## The effective hole mass, band gap, formation energy and volume per atom of crystals that contain selenium from calculation

The table lists the effective hole mass, band gap, formation energy and volume per atom of 12 crystals that contain selenium. I calculated all values with r2SCAN in VASP.

```
crystal      structure  hole mass (mₑ)  band gap (eV)  formation energy (eV/atom)  volume per atom (Å³)
Zn2BeSeS2        I-4m2            0.41            3.0                      −0.966                  18.7
VCu3Se3S           R3m            0.60            1.0                      −0.620                  21.1
CaMg3Se4         Pm-3m            0.39            2.1                      −1.617                  22.0
Mg2Zn4Se3S3       P3m1            0.47            2.3                      −1.087                  22.2
AlAuSe2          I-42d            0.27            0.6                      −0.568                  24.2
BeAg2SnSe4         I-4            0.34            0.9                      −0.453                  24.5
Zn3TeSe2        P6_3mc            0.29            1.1                      −0.721                  24.7
AlCdCuHgSe4        I-4            0.21            0.4                      −0.628                  25.1
LaSc3Se6          Imm2            0.52            1.0                      −1.921                  25.8
ZnCd3Se4          P2_1            0.28            1.2                      −0.769                  27.2
CdSe          wurtzite            0.28            1.1                      −0.752                  28.9
Hg2PbTe2Se          Cm            0.53            0.7                      −0.282                  33.9
```

- Crystals with a higher formation energy mostly have a smaller band gap.
- ZnCd3Se4 does not follow this: its formation energy is higher than that of LaSc3Se6 (−0.769 eV/atom against −1.921 eV/atom), yet its band gap is larger (1.2 eV against 1.0 eV).
- The same kind of exception appears when I compare BeAg2SnSe4 with AlCdCuHgSe4. The formation energy of BeAg2SnSe4 is −0.453 eV/atom and that of AlCdCuHgSe4 is −0.628 eV/atom, so BeAg2SnSe4 has the higher formation energy. Even so, the band gap of BeAg2SnSe4 (0.9 eV) is larger than that of AlCdCuHgSe4 (0.4 eV).
- The mean band gap is 2.1 eV for the 3 crystals that contain sulfur and 1.0 eV for all other crystals in the table.
- The largest band gap in the table belongs to Zn2BeSeS2 (3.0 eV), the smallest to AlCdCuHgSe4 (0.4 eV).